The shear modulus and Poisson's ratio of crystals that contain carbon

Here the calculated shear modulus and Poisson's ratio are shown for 10 crystals that contain carbon. The values come from MACE-MPA-0 calculations carried out in MACE 0.3.16. The mean atomic mass in the table is not a result of the calculations. It follows directly from the chemical formula.

```
crystal            mean atomic mass (u)  shear modulus (GPa)  Poisson's ratio
NaC (I4_1/acd)                       18                 14.2            0.372
Ti3C2N (P-3m1)                       30                200.0            0.213
ZrSi3Ge2C2 (Cm)                      43                 38.6            0.328
SiGe7Sn2C10 (C2)                     45                 98.7            0.268
Zr2VCN2 (Imm2)                       46                124.9            0.265
Nb3CN2 (Amm2)                        53                 85.2            0.358
TiTa2SiC4 (P3m1)                     61                 61.1            0.342
Nb3Mo3C4 (P4mm)                      61                130.6            0.322
Ti2W3SiC6 (P-62m)                    62                 31.1            0.431
Ta3B2C (Amm2)                        96                100.2            0.298
```

Looking at the shear modulus column, Ti3C2N comes out on top with 200.0 GPa and NaC at the bottom with 14.2 GPa. Across most of the table, the crystals with a higher shear modulus are the ones with a lower Poisson's ratio. This does not hold for Nb3CN2 and ZrSi3Ge2C2. Although Nb3CN2 has the higher shear modulus of the two (85.2 GPa against 38.6 GPa), its Poisson's ratio is higher, at 0.358 against 0.328. Taken together, the 3 crystals in the table that contain nitrogen have a mean shear modulus of 136.7 GPa. For the other crystals, the mean is 67.8 GPa.